For 8 crystals that contain carbon, exciton binding energies were calculated with HSE06+BSE using VASP. The results are given below. Relaxation of the structures had been done separately with HSE06+D3. Mean atomic masses are derived from the formulas, not from the calculations.

| crystal | binding energy of the lowest direct exciton (eV) | mean atomic mass (u) |
|---|---|---|
| H4C9N2O (C2/m) | 1.412 | 9.8 |
| H4SeCN2 (P2_1/c) | 1.832 | 15.4 |
| Se2C (P4_2/mnm) | 2.222 | 56.7 |
| Se2C (Pnma) | 2.245 | 56.7 |
| SeC (Pnma) | 2.610 | 45.5 |
| CS2 (Pa-3) | 3.309 | 25.4 |
| CO2 (Pbcn) | 4.556 | 14.7 |
| CO2 (Cmce) | 4.911 | 14.7 |

In this table, mean atomic mass and exciton binding energy appear unrelated. The largest exciton binding energy in the table belongs to CO2 (Cmce) (4.911 eV), the smallest to H4C9N2O (1.412 eV).